### Lattice parameter a, band gap and minimum optical phonon frequency of crystals of space group Pbca

The following 7 crystals of space group Pbca are listed with their lattice parameter a, band gap and minimum optical phonon frequency, as calculated in the unnamed plane-wave code with PBEsol.

| crystal | a (Å) | band gap (eV) | min. optical phonon at Γ (cm⁻¹) |
|---|---|---|---|
| ZnAs | 5.63 | 0.206 | 50.51 |
| In2O3 | 5.52 | 1.028 | 58.81 |
| SnO2 | 5.50 | 1.212 | 85.37 |
| GeO2 | 5.01 | 1.998 | 122.93 |
| TiO2 | 5.12 | 2.340 | 121.69 |
| ZrO2 | 5.53 | 3.804 | 96.14 |
| SiO2 | 4.69 | 5.724 | 204.31 |

Minimum optical phonon frequency ranges from 50.51 cm⁻¹ for ZnAs to 204.31 cm⁻¹ for SiO2. The table shows a tendency toward a lower minimum optical phonon frequency in crystals with a larger lattice parameter a. The tendency does not hold for ZrO2 and In2O3. Although the lattice parameter a of ZrO2 (5.53 Å) is larger than that of In2O3 (5.52 Å), its minimum optical phonon frequency (96.14 cm⁻¹) is higher than that of In2O3 (58.81 cm⁻¹). Minimum optical phonon frequency decreases at every step down the group in the series SiO2 204.31 cm⁻¹, GeO2 122.93 cm⁻¹, SnO2 85.37 cm⁻¹.